Here are 11 gold-doped crystals, with their substitution energy, density of states near the Fermi level and change in volume per atom as calculated with PBEsol using the unnamed code.

```
crystal,crystal structure,defect,substitution energy (eV),DOS within 0.4 eV of the Fermi level (states/eV per atom),change in volume (%)
Th8Cd3Cu,P422,"Au-doped, cell of 24 atoms",-1.1,1.22,-0.86
ThPd,Pnma,"Au-doped, cell of 32 atoms",0.2,0.89,0.51
Ta2Si,I4/mcm,"Au-doped, cell of 24 atoms",2.0,0.60,1.68
Y3Pd4,R-3,"Au-doped, cell of 28 atoms",0.2,0.55,0.58
ZrAg,P4/nmm,"Au-doped, cell of 32 atoms",-0.9,0.55,-0.03
InPd3,I4/mmm,"Au-doped, cell of 32 atoms",0.0,0.51,0.52
In,I4/mmm,"Au-doped, cell of 32 atoms",0.0,0.43,-1.30
In2Ag,I4/mcm,"Au-doped, cell of 24 atoms",-0.4,0.38,-0.09
CuSn,NiAs type,"Au-doped, cell of 32 atoms",-0.3,0.30,1.53
CuAg4PdSn2,Pm,"Au-doped, cell of 32 atoms",0.5,0.30,0.83
CuAg5Sn2,Pm,"Au-doped, cell of 32 atoms",-0.1,0.27,0.09
```

Looking at density of states near the Fermi level alone, Au-doped Th8Cd3Cu leads with 1.22 states/eV per atom, and Au-doped CuAg5Sn2 trails with 0.27 states/eV per atom. As for density of states near the Fermi level and change in volume per atom, the table gives no sign that one tracks the other. Split the table in two. The 3 crystals that contain tin average 0.29 states/eV per atom in density of states near the Fermi level, the remainder 0.64 states/eV per atom.